**Data set: crystals that contain lanthanum and their minimum direct gap, maximum zone-centre phonon frequency without LO shift and Young's modulus**

Each row of the table is one of 11 crystals that contain lanthanum. The columns give minimum direct gap, maximum zone-centre phonon frequency without LO shift and Young's modulus, calculated with PBE and the unnamed program.

```
crystal,structure,minimum direct gap (eV),"max. phonon at Γ, no LO shift (cm⁻¹)",Young's modulus (GPa)
La2AsClF2,P4mm,0.340,286.3,73.6
Cs3La3Si2Br4,Cc,0.696,287.3,17.8
Cs3La3Si2Cl4,Cc,0.768,295.9,19.0
LaScAlBiO6,R3,2.831,585.3,125.6
LaYAl2O6,Imm2,4.185,722.3,255.9
LaAl3O6,R3,4.614,723.6,245.4
LaHf2CuO6,P4/mmm,1.189,752.7,145.8
KLaZrTiO6,P2/m,2.473,765.3,233.3
LiLaTi2O6,P4/mmm,2.225,771.2,221.3
La2YAl3O9,P4/mmm,3.542,790.7,317.8
LaScAl2O6,P-3m1,3.895,820.8,176.9
```

For LaAl3O6 the minimum direct gap is 4.614 eV, the largest value in the table. For La2AsClF2 it is 0.340 eV, the smallest value. Next we compare the Young's modulus with the minimum direct gap. Crystals with a higher Young's modulus mostly have a larger minimum direct gap as well. An exception to the trend: KLaZrTiO6 has a higher Young's modulus than LaScAl2O6 (233.3 GPa against 176.9 GPa), but a smaller minimum direct gap (2.473 eV against 3.895 eV). We now average the minimum direct gap over two groups. For the 5 crystals that contain aluminium, the mean is 3.813 eV. For all others it is 1.282 eV.